Effective electron mass and bulk modulus computed for crystals of space group C2/m

The data set contains 18 crystals of space group C2/m. For each, the effective electron mass and bulk modulus were calculated with r2SCAN, using the unnamed plane-wave code.

| crystal | electron mass (mₑ) | bulk modulus (GPa) |
|---|---|---|
| Si3GeO8 | 0.5 | 296 |
| Ti3GeO8 | 0.8 | 239 |
| Sc3AlN4 | 0.3 | 221 |
| GeSn3O8 | 0.2 | 215 |
| Sc4AlInN6 | 0.4 | 213 |
| Y2Sc3AlN6 | 0.3 | 197 |
| Sc2InCu3O6 | 0.7 | 145 |
| ScIn2Cu3O6 | 0.6 | 142 |
| ZnSnO3 | 0.2 | 139 |
| GdGa3O6 | 0.3 | 137 |
| Sr4GeSnO8 | 0.4 | 130 |
| LaInCu2O4 | 0.5 | 119 |
| Mg2ZnHg3O6 | 0.4 | 111 |
| ZnCdHgO3 | 0.3 | 95 |
| InCu7O4 | 0.2 | 91 |
| Ca2MgHg3O6 | 0.6 | 85 |
| Cd5PbS6 | 0.3 | 76 |
| Tl2CuAuO2 | 0.5 | 22 |

- Values of the bulk modulus lie between 22 GPa, for Tl2CuAuO2, and 296 GPa, for Si3GeO8.
- In this table, the bulk modulus and the effective electron mass show no clear relation.
- The mean bulk modulus is 220 GPa for the 4 crystals that contain germanium and 128 GPa for the rest of the table.